Density and volume per atom: results for crystals of space group I4/mmm

Calculations with PBE in VASP 6.6.1 gave density and volume per atom for 8 crystals of space group I4/mmm, as tabulated below. The mean atomic mass needs no calculation. It is fixed by the formula.

\begin{tabular}{lrrr}
\hline
crystal & mean atomic mass (u) & density (g/cm³) & volume per atom (Å³) \\
\hline
Co & 58.93 & 9.0 & 10.86 \\
GaGe2O4 & 39.85 & 5.5 & 12.12 \\
V3Br & 58.18 & 6.7 & 14.39 \\
Y2Be2Pb & 80.61 & 5.8 & 22.94 \\
Sc & 44.96 & 3.0 & 25.00 \\
Y3S & 74.69 & 4.7 & 26.20 \\
AlIn2Sb2As & 95.84 & 5.2 & 30.81 \\
Rb & 85.47 & 1.6 & 88.37 \\
\hline
\end{tabular}

Volume per atom generally runs against density: crystals whose density is higher mostly have a smaller volume per atom. AlIn2Sb2As and Sc run against this tendency. AlIn2Sb2As has the higher density, 5.2 g/cm³ against 3.0 g/cm³, yet its volume per atom is larger: 30.81 Å³ against 25.00 Å³. With a mean atomic mass of 95.84 u against 44.96 u, the atoms of AlIn2Sb2As are heavier than those of Sc. This more than compensates for its larger volume per atom and makes AlIn2Sb2As the denser crystal. At the top of the density range is Co with 9.0 g/cm³. At the bottom is Rb with 1.6 g/cm³.